**Table: gap between filled and empty levels and defect formation energy of point defects in crystals that contain bromine**

The table lists gap between filled and empty levels and defect formation energy for 8 point defects in crystals that contain bromine, calculated with LDA in CP2K 2026.2.

```
crystal    crystal structure                                             defect  gap between filled and empty levels (eV)  defect formation energy (eV)
Bi2I5Br                   Cm   Br-on-I antisite (site 1 of 3), cell of 24 atoms                                      1.98                        -0.272
MoTe4Br                    –  Te vacancy (site 1 of 4), sheet, cell of 35 atoms                                      0.69                         1.862
Sn2I3Br                 P3m1         Sn vacancy (next to 6 I), cell of 23 atoms                                      0.00                         2.191
Hg3Te2Br2              I2_13                       Br vacancy, cell of 27 atoms                                      0.00                         2.311
CdSbS2Br                C2/m                       Br vacancy, cell of 29 atoms                                      0.00                         2.984
CsPb2Br5              I4/mcm                       Cs vacancy, cell of 31 atoms                                      0.00                         5.240
BiBrO                 P4/nmm                       Bi vacancy, cell of 23 atoms                                      0.00                         6.725
Ti2BrN2Cl                R3m         Ti vacancy (site 2 of 2), cell of 23 atoms                                      0.00                        10.847
```

In most cases a larger gap between filled and empty levels comes with a lower defect formation energy. All defects are taken as neutral. Energies refer to exchange of atoms with the pure elements.